### Calculated change in volume per atom and distance to the site's neighbours of selenium-doped crystals that contain sulfur

The following table gathers 16 selenium-doped crystals that contain sulfur. For each of them, the change in volume per atom and distance to the site's neighbours were obtained by calculation with MACE-MPA-0 in MACE.

| crystal | crystal structure | defect | change in volume (%) | mean distance to neighbours (Å) |
|---|---|---|---|---|
| Pb2TeS | R-3m | Se-doped, −1.5% biaxial strain in the (0001) plane, cell of 28 atoms | 0.40 | 3.10 |
| Y3BePS4 | P-43m | Se-doped, cell of 36 atoms | 0.58 | 3.07 |
| Ca2ZrHfS6 | R3 | Se-doped, cell of 30 atoms | 0.86 | 2.84 |
| Zr2CS | P6_3/mmc | Se-doped, cell of 32 atoms | 0.86 | 2.74 |
| ZrSn3S8 | R-3m | Se-doped, cell of 24 atoms | 1.12 | 2.70 |
| MgS | rock salt | Se-doped, cell of 32 atoms | 1.11 | 2.67 |
| Zr2S | CdI2 type | Se-doped, cell of 27 atoms | 0.96 | 2.67 |
| ZnCdHgS3 | Cm | Se-doped, cell of 36 atoms | 0.73 | 2.65 |
| MgCd3S4 | P-43m | Se-doped, cell of 32 atoms | 0.92 | 2.64 |
| NbSnS2 | P6_3/mmc | Se-doped, cell of 32 atoms | 1.01 | 2.60 |
| Ba2SnS4 | P2_1/c | Se-doped, cell of 28 atoms | 0.73 | 2.57 |
| AgGaS2 | I-42d | Se-doped, cell of 32 atoms | 0.95 | 2.54 |
| Al2S3 | R-3c | Se-doped, cell of 30 atoms | 0.92 | 2.51 |
| ZnS | R3m | Se-doped, cell of 40 atoms | 0.86 | 2.44 |
| MgCu2SiS4 | Pmn2_1 | Se-doped, cell of 32 atoms | 1.05 | 2.43 |
| KFeS2 | C2/c | Se-doped, cell of 32 atoms | 0.85 | 2.30 |

If one sorts the table by distance to the site's neighbours, the change in volume per atom shows no clear pattern along the list. Of all the crystals in the table, Se-doped ZrSn3S8 has the largest change in volume per atom, 1.12 %, and Se-doped Pb2TeS the smallest, 0.40 %.